Crystals of space group R-3m: volume per atom and density of states near the Fermi level

This table holds volume per atom and density of states near the Fermi level for 15 crystals of space group R-3m. The calculations used PBEsol as implemented in Quantum ESPRESSO.

| crystal | volume per atom (Å³) | DOS within 0.2 eV of the Fermi level (states/eV per atom) |
|---|---|---|
| ScAlSiO | 15.68 | 0.13 |
| Hf4C3N | 12.06 | 0.15 |
| ScNbC2 | 11.45 | 0.16 |
| Tl4C3 | 18.89 | 0.19 |
| Be2AlGaIr4 | 12.21 | 0.26 |
| ZnGeTe2 | 23.95 | 0.31 |
| Ta3W2C5 | 10.66 | 0.33 |
| Zr2HfTa2N5 | 11.12 | 0.34 |
| TiPtSi4 | 15.74 | 0.35 |
| InAu | 21.50 | 0.36 |
| CaGa2 | 23.59 | 0.47 |
| Al3Co | 13.99 | 0.49 |
| NbInO2 | 14.28 | 0.49 |
| Al2Ni2Ag | 13.39 | 0.51 |
| TiCr4C5 | 8.58 | 0.77 |

The volume per atom is largest for ZnGeTe2, with 23.95 Å³, and smallest for TiCr4C5, with 8.58 Å³. There is no clear trend between volume per atom and density of states near the Fermi level among these crystals. Crystals that contain carbon (5 of them) average 12.33 Å³ in volume per atom, the rest 16.55 Å³.